# Sheets that contain sulfur: energy above the bulk, minimum direct gap and mean nearest-neighbour distance

Here we have 12 sheets that contain sulfur, and the table gives their energy above the bulk, minimum direct gap and mean nearest-neighbour distance as we calculate them with PBE+D3(BJ) in VASP 6.6.1.

| crystal | form | energy above the bulk (J/m²) | minimum direct gap (eV) | mean nearest-neighbour distance (Å) |
|---|---|---|---|---|
| GaTlS2 | 2 layers | 0.38 | 0.422 | 2.4831 |
| Hf4Se5S3 | single layer | 0.42 | 0.652 | 2.5877 |
| HfPt3Se5S3 | 2 layers | 0.51 | 0.682 | 2.4663 |
| WMoTeS3 | 2 layers | 0.64 | 0.857 | 2.4508 |
| Sb6Te6Se2S | single layer | 0.46 | 0.904 | 2.9113 |
| Bi2Sb2TeSe3S2 | single layer | 0.40 | 0.928 | 2.8129 |
| ZrTiSn2S8 | single layer | 0.36 | 0.974 | 2.4769 |
| CeZrS2O2 | single layer | 0.39 | 1.061 | 2.3679 |
| HgSbS3 | 2 layers | 0.35 | 1.090 | 2.3894 |
| PtS2 | 3 layers | 0.61 | 1.113 | 2.3894 |
| GeSnS4 | 2 layers | 0.34 | 1.131 | 2.4611 |
| SnP2S6 | 2 layers | 0.31 | 1.311 | 2.0948 |

- The mean nearest-neighbour distance runs from 2.0948 Å for SnP2S6 up to 2.9113 Å for Sb6Te6Se2S.
- The table shows a clear tendency. Crystals whose mean nearest-neighbour distance is larger mostly have a minimum direct gap that is smaller.
- Sb6Te6Se2S breaks this: its mean nearest-neighbour distance is 2.9113 Å against 2.4831 Å for GaTlS2, so it has the larger mean nearest-neighbour distance, yet its minimum direct gap of 0.904 eV is larger than the 0.422 eV of GaTlS2.
- We also see it for Bi2Sb2TeSe3S2 compared with HfPt3Se5S3: Bi2Sb2TeSe3S2 has the larger mean nearest-neighbour distance, 2.8129 Å to 2.4663 Å, while its minimum direct gap of 0.928 eV is larger than the 0.682 eV we get for HfPt3Se5S3.
- For HfPt3Se5S3 we find a mean nearest-neighbour distance of 2.4663 Å and a minimum direct gap of 0.682 eV. For GeSnS4 the mean nearest-neighbour distance is about the same, 2.4611 Å, but the minimum direct gap is clearly different, 1.131 eV.